Distance to the site's neighbours, change in volume per atom and density of states near the Fermi level of point defects in crystals that contain molybdenum

For 14 point defects in crystals that contain molybdenum, distance to the site's neighbours, change in volume per atom and density of states near the Fermi level were calculated with r2SCAN using VASP 6.6.1. The results are listed below.

```
crystal,crystal structure,defect,mean distance to neighbours (Å),change in volume (%),DOS within 0.4 eV of the Fermi level (states/eV per atom)
TiMoN2,P-6,11.1% Nb,2.149,0.4,0.16
Re3MoO12,P4/mmm,"Cl-doped, cell of 32 atoms",2.339,-0.9,0.25
Al5Mo,R-3c,"Pb-doped, cell of 36 atoms",2.880,2.2,0.27
Mo3Si5C8,P3m1,4.17% N,1.939,-0.6,0.38
Nb3Mo3C5N,P31m,11.1% Bi,2.475,2.0,0.43
TaWMo2P4,Amm2,8.33% S,2.470,0.0,0.44
Ni2MoSi3,R3m,"Sb-doped, cell of 24 atoms",2.443,3.5,0.48
TiRuMo2N2,Imm2,25% W,2.113,0.1,0.50
TaMo5,Cmmm,5% Pb,2.862,1.9,0.55
W2Mo3N5,P-6m2,20% P,2.438,7.3,0.57
MoSiC2,P-4m2,"Nb-doped, cell of 32 atoms",2.089,0.4,0.61
NiMoSi,half-Heusler,"As-doped, cell of 24 atoms",2.446,0.7,0.62
AlPtMo6,Pm-3,"Cu-doped, cell of 32 atoms",2.754,-0.7,0.64
Al4RuMo,Cmmm,"Ga-doped, cell of 36 atoms",2.850,0.0,0.81
```

- In this table, distance to the site's neighbours and density of states near the Fermi level show no clear relation.
- Pb-doped Al5Mo (distance to the site's neighbours 2.880 Å, density of states near the Fermi level 0.27 states/eV per atom) and Ga-doped Al4RuMo (distance to the site's neighbours 2.850 Å, density of states near the Fermi level 0.81 states/eV per atom) match closely in distance to the site's neighbours but not in density of states near the Fermi level.
- The highest density of states near the Fermi level in the table belongs to Ga-doped Al4RuMo at 0.81 states/eV per atom, the lowest to TiMoN2 with 11.1% Nb at 0.16 states/eV per atom.